Lattice parameter a, Fermi velocity and density: results for crystals of the NiAs type

Here are the calculated lattice parameter a, Fermi velocity and density of 14 crystals of the NiAs type. Method: AM05, run in SIESTA 5.4.2. Mean atomic masses come from the formulas, not from the calculations.

```
crystal  mean atomic mass (u)  a (Å)  mean Fermi velocity (×10⁵ m/s)  density (g/cm³)
PtSb                    158.4  4.208                            8.23             12.6
CoBi                    134.0  4.018                            3.79             12.2
NiBi                    133.8  4.141                            5.84             11.6
AuSn                    157.8  4.353                           11.71             11.5
MnBi                    132.0  4.230                            5.34             10.0
CoSb                     90.3  3.842                            4.88              9.2
NbN                      53.5  2.907                            4.34              8.3
CoAs                     66.9  3.525                            4.59              8.3
NiAs                     66.8  3.610                            5.26              7.9
MnTe                     91.3  4.027                            2.95              6.9
CoP                      45.0  3.332                            5.14              6.5
NiP                      44.8  3.404                            5.87              6.2
AlSb                     74.4  4.123                            8.57              5.3
SiGe                     50.4  3.767                           11.22              4.7
```

The lattice parameter a and the mean atomic mass mostly go together: a larger lattice parameter a usually means a higher mean atomic mass. Compare MnBi and CoBi. MnBi has a larger lattice parameter a (4.230 Å, against 4.018 Å for CoBi), but a lower mean atomic mass (132.0 u, against 134.0 u).

The lattice parameter a is largest for AuSn, with 4.353 Å, and smallest for NbN, with 2.907 Å. For the 3 crystals that contain bismuth, the lattice parameter a averages 4.130 Å. The remaining crystals average 3.736 Å.